# Selenium-doped crystals: distance to the site's neighbours, change in volume per atom, gap between filled and empty levels and substitution energy

The table lists distance to the site's neighbours, change in volume per atom, gap between filled and empty levels and substitution energy for 11 selenium-doped crystals, calculated with r2SCAN+rVV10 in the unnamed code.

| crystal | crystal structure | defect | mean distance to neighbours (Å) | change in volume (%) | gap between filled and empty levels (eV) | substitution energy (eV) |
|---|---|---|---|---|---|---|
| Ca2SiO4 | I4/mmm | Se-doped, cell of 35 atoms | 2.300 | 8.393 | 4.50 | 8.245 |
| Ga2TeS2 | I4_1md | Se-doped, cell of 30 atoms | 2.369 | -0.696 | 2.40 | -0.338 |
| PbTiO3 | P4mm | Se-doped, cell of 40 atoms | 2.018 | 3.633 | 2.39 | 8.598 |
| SnS2 | CdI2 type | Se-doped, cell of 27 atoms | 2.546 | -0.714 | 1.71 | 2.583 |
| Ge3N4 | P6_3/m | Se-doped, cell of 42 atoms | 1.984 | 0.612 | 1.62 | 5.614 |
| ZnS | R3m | Se-doped, cell of 30 atoms | 2.630 | 2.329 | 1.54 | 3.954 |
| WMoTe4 | P-6m2 | Se-doped, cell of 24 atoms | 2.548 | -1.101 | 0.91 | -0.682 |
| Mo4Te5S3 | Cm | Se-doped, cell of 24 atoms | 2.548 | 0.761 | 0.67 | 0.407 |
| K2BrClO6 | R3m | Se-doped, cell of 40 atoms | 1.664 | 0.414 | 0.56 | -1.573 |
| Cu2ZnSnS4 | I-42m | Se-doped, cell of 32 atoms | 2.666 | 2.263 | 0.43 | 3.657 |
| Sn2Sb2Te4S | P-3m1 | Se-doped, cell of 36 atoms | 3.052 | -0.622 | 0.22 | -0.269 |

Substitution energy ranges from -1.573 eV for Se-doped K2BrClO6 to 8.598 eV for Se-doped PbTiO3. In general, where the substitution energy is higher, the change in volume per atom is larger too. The tendency does not hold for Se-doped SnS2 compared with Se-doped K2BrClO6. Although the substitution energy of Se-doped SnS2 is higher (2.583 eV against -1.573 eV), its change in volume per atom, -0.714 %, is smaller than the 0.414 % of Se-doped K2BrClO6.